## Elastic constant C44, elastic constant C13 and Debye temperature for a set of crystals of space group R3m

Calculations with PBEsol in VASP 6.6.1 were carried out for 12 crystals of space group R3m, and the resulting elastic constant C44, elastic constant C13 and Debye temperature are collected in the table.

| crystal | C44 (GPa) | C13 (GPa) | elastic Debye temperature (K) |
|---|---|---|---|
| CsBrO3 | 10 | 9.86 | 189.9 |
| MgHgSe2 | 12 | 33.88 | 174.8 |
| BaAsH | 25 | 22.10 | 219.5 |
| Ga5Sb3P2 | 32 | 29.99 | 300.8 |
| ZnAlAsS | 32 | 39.89 | 367.9 |
| AlGaIn3P5 | 33 | 40.49 | 343.7 |
| AlInP2 | 33 | 42.46 | 374.7 |
| Zn2BeS3 | 34 | 47.72 | 417.4 |
| Ge2TeSe | 39 | 28.52 | 263.5 |
| AlGa3P4 | 45 | 41.90 | 451.9 |
| VAlC2 | 53 | 107.41 | 617.2 |
| VGa3O7 | 57 | 117.30 | 483.9 |

On the whole, elastic constant C44 increases along with Debye temperature: where the Debye temperature is higher, the elastic constant C44 is usually higher too. Exceptions exist, such as ZnAlAsS compared with Ge2TeSe. The Debye temperature of ZnAlAsS (367.9 K) is higher than that of Ge2TeSe (263.5 K), but its elastic constant C44 (32 GPa) is lower than 39 GPa. The highest elastic constant C44 in the table is found for VGa3O7 (57 GPa), and the lowest elastic constant C44 for CsBrO3 (10 GPa).